Gathered in the table are 15 crystals that contain oxygen, together with their formation energy and volume per atom as calculated with SIESTA using AM05. The column of mean atomic masses derives from the formulas and not from the calculations.

| crystal | structure | formation energy (eV/atom) | mean atomic mass (u) | volume per atom (Å³) |
|---|---|---|---|---|
| AgSbO2 | C2/m | -0.712 | 65 | 17.30 |
| HfW2MoO8 | P2/m | -2.240 | 64 | 11.44 |
| ZrHfW2O8 | P2/m | -2.528 | 64 | 11.94 |
| TiAlBi2O6 | Amm2 | -2.080 | 59 | 11.67 |
| Cu3AgO2 | R-3m | -0.259 | 55 | 13.75 |
| Ba3Ti2O7 | Fmm2 | -3.182 | 52 | 14.28 |
| NaZr2BiO6 | Fm-3m | -2.467 | 51 | 13.91 |
| Y3ScO6 | R3 | -3.588 | 41 | 13.60 |
| Ti2SnO6 | C2 | -2.392 | 34 | 18.87 |
| Ca3SiO | Imma | -1.558 | 33 | 20.44 |
| RbZn2BH2O3 | R32 | -1.331 | 31 | 14.82 |
| TiGeO4 | I-4m2 | -2.271 | 31 | 11.30 |
| K4TiO4 | P-1 | -2.237 | 30 | 18.91 |
| LiFe2CuO6 | R32 | -1.107 | 28 | 8.83 |
| BeNiO2 | P3m1 | -1.575 | 25 | 8.41 |

The formation energies do not follow the mean atomic masses in any recognisable way across these crystals. Although the mean atomic masses of AgSbO2 (65 u) and HfW2MoO8 (64 u) are almost equal, their formation energies differ markedly, at -0.712 eV/atom and -2.240 eV/atom.